Calculated density and formation energy for crystals that contain mercury

For 11 crystals that contain mercury, density and formation energy were calculated with PBEsol using the unnamed plane-wave code. The results are listed below. Mean atomic mass is taken from the formula and is not an output of the calculations.

| crystal | structure | density (g/cm³) | formation energy (eV/atom) | mean atomic mass (u) |
|---|---|---|---|---|
| CoHgPt2O4 | P2/m | 12.173 | -0.4287 | 89.21 |
| FeHgSb2 | P-3m1 | 9.640 | 0.0859 | 124.99 |
| MgHg3O4 | P3m1 | 9.095 | -0.7917 | 86.26 |
| Mg2CuHg3O6 | C2/m | 8.560 | -1.1630 | 67.49 |
| CdHgO2 | P3m1 | 8.549 | -0.6167 | 86.25 |
| Y4CdAgHg2 | R-3m | 8.350 | -0.4897 | 122.14 |
| Zn2Hg3Te4Se | R3m | 7.157 | -0.2345 | 132.19 |
| ZnHgPbTe3 | Imm2 | 6.659 | -0.1680 | 142.66 |
| KHgAs | P6_3/mmc | 5.928 | -0.3633 | 104.87 |
| AlGaHgSe2 | C2/m | 5.701 | -0.4448 | 91.05 |
| Li2HgSiSe4 | Ama2 | 4.852 | -0.7094 | 69.80 |

Mean atomic mass and formation energy tend to rise together: where mean atomic mass is higher, formation energy is usually higher. Compare Y4CdAgHg2 and CoHgPt2O4: Y4CdAgHg2 has the higher mean atomic mass (122.14 u, 89.21 u), yet its formation energy of -0.4897 eV/atom is lower than that of CoHgPt2O4, -0.4287 eV/atom.